For 10 crystals that contain lead, we calculated the Young's modulus and longitudinal speed of sound with LDA, running VASP 6.6.1. Here is what came out.

```
crystal             Young's modulus (GPa)  longitudinal speed of sound (km/s)
Cs2SnPbI6 (Pmc2_1)                  21.63                                2.31
Si2Pb3C (I-4m2)                     69.19                                3.55
PbTe (rock salt)                    73.24                                3.23
Pb3TeSeS (P3m1)                     79.12                                3.41
SnPb3S4 (Pm-3m)                     86.86                                3.89
PbSnS2 (P4/mmm)                     87.01                                4.08
Pd3Pb (Cu3Au type)                 155.26                                4.32
SiPbO4 (Cmmm)                      161.48                                6.16
Sr2ZrPbO6 (P4/mmm)                 204.99                                6.31
Ba2ZrPbO6 (P4/mmm)                 218.67                                6.00
```

On the whole, the Young's modulus follows the longitudinal speed of sound upward, although some crystals may not fit the trend. Si2Pb3C and PbTe go against this. The longitudinal speed of sound of Si2Pb3C is higher (3.55 km/s versus 3.23 km/s), but its Young's modulus, 69.19 GPa, is lower than the 73.24 GPa of PbTe.